### Calculated change in volume per atom and distance to the site's neighbours of point defects in crystals that contain silicon

The table below lists the change in volume per atom and distance to the site's neighbours of 7 point defects in crystals that contain silicon. All values were calculated with MACE-MPA-0 using MACE.

| crystal | crystal structure | defect | change in volume (%) | mean distance to neighbours (Å) |
|---|---|---|---|---|
| Si7C | Pmm2 | Al-doped, cell of 32 atoms | 5.1 | 2.492 |
| V3Si | P4_2/mmc | 16.7% Ta, +1.5% biaxial strain in the (001) plane | 4.5 | 2.777 |
| TiSiC2 | P3m1 | As-doped, cell of 48 atoms | 2.0 | 2.298 |
| Ti4AlSi3 | I4/mmm | 6.25% Ta | 0.5 | 2.760 |
| Si3Ge2Sn | P3m1 | Sb-doped, cell of 24 atoms | 0.1 | 2.629 |
| Si3Ge3N8 | Pm | 16.7% Al | 0.1 | 1.834 |
| SiGe3 | P3m1 | As-doped, cell of 48 atoms | −0.2 | 2.516 |

The largest distance to the site's neighbours in the table is found for V3Si with 16.7% Ta (2.777 Å), and the smallest distance to the site's neighbours for Si3Ge3N8 with 16.7% Al (1.834 Å). The distance to the site's neighbours and the change in volume per atom do not appear to be related in any clear way for the crystals listed here. A nearly equal distance to the site's neighbours is found for V3Si with 16.7% Ta (2.777 Å) and Ti4AlSi3 with 6.25% Ta (2.760 Å), whereas the change in volume per atom is 4.5 % for the former and 0.5 % for the latter.